Lattice parameter a, formation energy and band gap, crystals of space group R-3 that contain selenium

The table lists lattice parameter a, formation energy and band gap for 6 crystals of space group R-3 that contain selenium. All values are calculated with PBE+D3(BJ) in GPAW.

| crystal | a (Å) | formation energy (eV/atom) | band gap (eV) |
|---|---|---|---|
| Hf2TiSe6 | 6.314 | -1.2493 | 0.00 |
| TiSn2Se6 | 6.576 | -0.5486 | 0.00 |
| AsHSe3 | 6.393 | 0.2269 | 0.00 |
| GeSn2Se6 | 6.515 | -0.2963 | 0.15 |
| MgSbSe3 | 6.637 | -0.4789 | 0.87 |
| SrSbSe3 | 7.181 | -0.7708 | 1.25 |

Where band gap is larger, lattice parameter a is mostly larger as well. For GeSn2Se6 the band gap is larger than for TiSn2Se6 (0.15 eV, 0.00 eV), but the lattice parameter a is smaller (6.515 Å, 6.576 Å). Of all entries, SrSbSe3 has the largest lattice parameter a and Hf2TiSe6 the smallest lattice parameter a, with 7.181 Å and 6.314 Å.